Exercise: bulk modulus and lattice parameter a of crystals of space group Pmn2_1

The table lists 9 crystals of space group Pmn2_1 together with their bulk modulus and lattice parameter a. All values were calculated with SevenNet-0+D3(BJ) in SevenNet 0.13.0.

\begin{tabular}{lrr}
\hline
crystal & bulk modulus (GPa) & a (Å) \\
\hline
ZrGeO4 & 205.1 & 3.1071 \\
GePbO4 & 152.3 & 3.1681 \\
MgZnSe2 & 54.7 & 4.0839 \\
AlAuSe2 & 34.4 & 3.8144 \\
Sb4Se5S & 28.9 & 3.9678 \\
Sb4Se3S3 & 25.4 & 3.9263 \\
BiSbS2I2 & 22.3 & 4.0907 \\
Bi2S2ICl & 22.3 & 4.0931 \\
Sb2SeSI2 & 20.8 & 4.0689 \\
\hline
\end{tabular}

A tendency appears when we sort by the bulk modulus. As the bulk modulus becomes higher, the lattice parameter a mostly becomes smaller. An example against the trend is MgZnSe2 compared with Sb4Se3S3. With 54.7 GPa against 25.4 GPa, MgZnSe2 has the higher bulk modulus. Its lattice parameter a, however, is larger: 4.0839 Å against 3.9263 Å. Of the crystals in the table, 5 contain sulfur. Their average bulk modulus is 23.9 GPa. For the remaining crystals the average is 111.6 GPa.